Single layers: electron affinity, band gap, ionisation energy and mean nearest-neighbour distance

The table lists the electron affinity, band gap, ionisation energy and mean nearest-neighbour distance of 12 single layers, all calculated with revPBE+D3(BJ) in CP2K.

```
crystal,electron affinity (eV),band gap (eV),ionisation energy (eV),mean nearest-neighbour distance (Å)
BrO3,7.4,0.740,8.12,1.733
AlN,2.1,3.145,5.25,1.794
GaN,3.0,2.168,5.16,1.861
PbO,2.0,2.565,4.57,2.274
GeSnSe2S2,5.6,0.351,5.99,2.532
CuI,2.4,2.196,4.60,2.636
CdCl2,3.9,4.084,7.96,2.662
InSe,3.5,1.838,5.37,2.680
BiIO,4.8,1.639,6.47,2.703
InTe,3.7,1.337,4.99,2.835
Bi4Te3Se3,4.5,1.034,5.56,2.954
CdI2,3.7,2.485,6.19,3.006
```

- Looking at ionisation energy, the range runs from 4.57 eV for PbO up to 8.12 eV for BrO3.
- On the whole, the crystals with a higher ionisation energy are also the ones with a larger electron affinity.
- The trend fails for CdCl2 and GeSnSe2S2. CdCl2 leads in ionisation energy, 7.96 eV to 5.99 eV, and yet its electron affinity of 3.9 eV is smaller than the 5.6 eV of GeSnSe2S2.
- A further case that does not fit is AlN against InTe. Here AlN has the higher ionisation energy, 5.25 eV to 4.99 eV, but its electron affinity is smaller, 2.1 eV to 3.7 eV.